In the following table, 11 hydrogen interstitials are compared by their maximum shift of a host atom, defect formation energy and density of states near the Fermi level. These values come from calculations with PBEsol in the unnamed plane-wave code.

```
crystal,crystal structure,defect,max. shift of a host atom (Å),defect formation energy (eV),DOS within 0.4 eV of the Fermi level (states/eV per atom)
NiBi,NiAs type,"H interstitial, cell of 33 atoms",0.174,0.370,0.605
Ti,P6/mmm,"H interstitial, cell of 37 atoms",0.072,-0.614,1.102
Al4NiPt3,R3,"H interstitial, cell of 33 atoms",0.161,0.522,0.143
WMo,Cmme,"H interstitial, cell of 37 atoms",0.072,0.471,0.547
Zr2Fe,I4/mcm,"H interstitial, cell of 25 atoms",0.042,-0.556,1.071
NaPt3B,P6/mmm,"H interstitial, cell of 31 atoms",0.096,-0.035,0.277
Sc7Cl10,C2/m,"H interstitial, cell of 52 atoms",0.064,-1.211,0.542
Nb3Ga,Pm-3n,"H interstitial, cell of 33 atoms",0.090,-0.406,1.159
Os,hcp,"H interstitial, +1.5% biaxial strain in the (0001) plane, cell of 37 atoms",0.039,0.542,0.560
HfCo2,cubic Laves,"H interstitial, cell of 25 atoms",0.093,0.108,1.221
Hf2Au,I4/mmm,"H interstitial, −0.75% biaxial strain in the (001) plane, cell of 28 atoms",0.073,-0.507,0.511
```

Of the crystals in the table, the H interstitial in HfCo2 has the highest density of states near the Fermi level, at 1.221 states/eV per atom, and the H interstitial in Al4NiPt3 has the lowest density of states near the Fermi level, at 0.143 states/eV per atom. The defect formation energy and the density of states near the Fermi level do not seem to be related in any clear way for these crystals.

Each defect is treated as neutral, and its energy is calculated for atoms exchanged with the pure elements.